# Calculated surface energy and mean nearest-neighbour distance for films with (11-20) faces that contain titanium

The table below lists the surface energy and mean nearest-neighbour distance of 16 films with (11-20) faces that contain titanium, calculated with PET-OMat-S in UPET 0.3.1.

| crystal | crystal structure | film | surface energy (J/m²) | mean nearest-neighbour distance (Å) |
|---|---|---|---|---|
| BaTiSe3(11-20) | P3m1 | 6.8 Å | -0.22 | 2.54 |
| Ti2SeS(11-20) | P-6m2 | 8.2 Å | 0.92 | 2.43 |
| HfTiSbP(11-20) | P6_3mc | 3.7 Å | 1.03 | 2.53 |
| TiCrSb2(11-20) | P-3m1 | 6.1 Å | 1.15 | 2.69 |
| TiP(11-20) | P6_3/mmc | 3.5 Å | 1.17 | 2.40 |
| TiS(11-20) | WC type | 4.9 Å | 1.36 | 2.43 |
| HfTiCo2Sb2(11-20) | R3m | 6.3 Å | 1.70 | 2.49 |
| TiTaSi2(11-20) | R-3m | 7.1 Å | 1.76 | 2.51 |
| Ti(11-20) | hcp | 8.8 Å | 1.82 | 2.79 |
| Ti2Pt2SiGe(11-20) | R3m | 6.2 Å | 1.89 | 2.50 |
| TiV3Al2C2(11-20) | P3m1 | 4.4 Å | 2.57 | 2.14 |
| TiMoN(11-20) | P3m1 | 7.5 Å | 2.59 | 2.02 |
| TiWC2(11-20) | R-3m | 7.6 Å | 2.63 | 2.10 |
| TiMoC(11-20) | P3m1 | 4.5 Å | 2.92 | 2.04 |
| HfTiCN(11-20) | R3m | 9.4 Å | 2.94 | 2.09 |
| Ti2CN(11-20) | R-3m | 4.5 Å | 3.26 | 2.09 |

On the whole, crystals with a higher surface energy tend to have a smaller mean nearest-neighbour distance, although the trend is not without exceptions. Ti(11-20) is one case that doesn't fit. Its surface energy of 1.82 J/m² is higher than the 0.92 J/m² of Ti2SeS(11-20). Its mean nearest-neighbour distance of 2.79 Å is larger than the 2.43 Å of Ti2SeS(11-20).